Computed maximum atomic spin moment and gap between filled and empty levels of point defects in crystals that contain fluorine

The table below lists 8 point defects in crystals that contain fluorine with their maximum atomic spin moment and gap between filled and empty levels, all calculated with PBEsol in GPAW 26.7.0. We took structures that had already been relaxed with PBE.

| crystal | crystal structure | defect | max. spin moment of an atom (μB) | gap between filled and empty levels (eV) |
|---|---|---|---|---|
| BaIF | P4/nmm | Te-doped, cell of 24 atoms | 0.331 | 0.155 |
| Y2P3H6F3 | P321 | P interstitial, cell of 43 atoms | 0.181 | 0.418 |
| BaClF | P4/nmm | S-doped, cell of 24 atoms | 0.431 | 0.377 |
| LiPF6 | R-3 | Li interstitial, +3% biaxial strain in the (0001) plane, cell of 33 atoms | 0.334 | 0.751 |
| NaAuF4 | I4/mcm | Sn-doped, cell of 24 atoms | 0.557 | 0.564 |
| Cs2NaYF6 | Fm-3m | 8.33% S | 0.445 | 0.246 |
| BeF2 | P3_121 | Ga-doped, cell of 27 atoms | 0.360 | 0.839 |
| MgF2 | Imma | Cu-doped, cell of 24 atoms | 0.739 | 0.743 |

The gap between filled and empty levels and the maximum atomic spin moment appear unrelated in this table, at least in any clear way. Looking at the maximum atomic spin moment, Cu-doped MgF2 comes out on top with 0.739 μB, and the P interstitial in Y2P3H6F3 comes last with 0.181 μB. With gaps between filled and empty levels of 0.751 eV and 0.743 eV, the Li interstitial in LiPF6 and Cu-doped MgF2 are almost level, but the maximum atomic spin moment separates them clearly: 0.334 μB against 0.739 μB.